Here we give calculated maximum gap near the Fermi level and outward shift of the neighbours for 7 point defects in crystals that contain strontium. All values come from PBEsol runs in the unnamed plane-wave code.

```json
[
  {"crystal": "SrLu2O4", "crystal structure": "Cmcm", "defect": "Lu-on-Sr antisite, cell of 28 atoms", "max. gap near the Fermi level (eV)": 2.7, "mean outward shift of neighbours (Å)": -0.19},
  {"crystal": "Ba3SrMo4O16", "crystal structure": "P1", "defect": "O vacancy (site 16 of 16), cell of 23 atoms", "max. gap near the Fermi level (eV)": 2.7, "mean outward shift of neighbours (Å)": 0.07},
  {"crystal": "Sr2TiO4", "crystal structure": "Immm", "defect": "Ti vacancy, −0.75% biaxial strain in the (100) plane, cell of 34 atoms", "max. gap near the Fermi level (eV)": 2.6, "mean outward shift of neighbours (Å)": 0.11},
  {"crystal": "Sr2ZrTiO6", "crystal structure": "I4/m", "defect": "Zr vacancy, cell of 39 atoms", "max. gap near the Fermi level (eV)": 2.6, "mean outward shift of neighbours (Å)": 0.03},
  {"crystal": "SrTiO3", "crystal structure": "P4/mmm", "defect": "Ti vacancy, +1.5% biaxial strain in the (001) plane, cell of 29 atoms", "max. gap near the Fermi level (eV)": 2.4, "mean outward shift of neighbours (Å)": 0.11},
  {"crystal": "SrTi2PbO6", "crystal structure": "Pmm2", "defect": "O vacancy (site 1 of 4), cell of 39 atoms", "max. gap near the Fermi level (eV)": 2.3, "mean outward shift of neighbours (Å)": 0.20},
  {"crystal": "SrSnS3", "crystal structure": "Pnma", "defect": "Sn vacancy, cell of 39 atoms", "max. gap near the Fermi level (eV)": 0.4, "mean outward shift of neighbours (Å)": 0.20}
]
```

Broadly, a larger outward shift of the neighbours goes with a smaller maximum gap near the Fermi level in this set. Compare the O vacancy in Ba3SrMo4O16 and the Zr vacancy in Sr2ZrTiO6: the O vacancy in Ba3SrMo4O16 has the larger outward shift of the neighbours, 0.07 Å against 0.03 Å, yet its maximum gap near the Fermi level of 2.7 eV is larger than the 2.6 eV found for the Zr vacancy in Sr2ZrTiO6.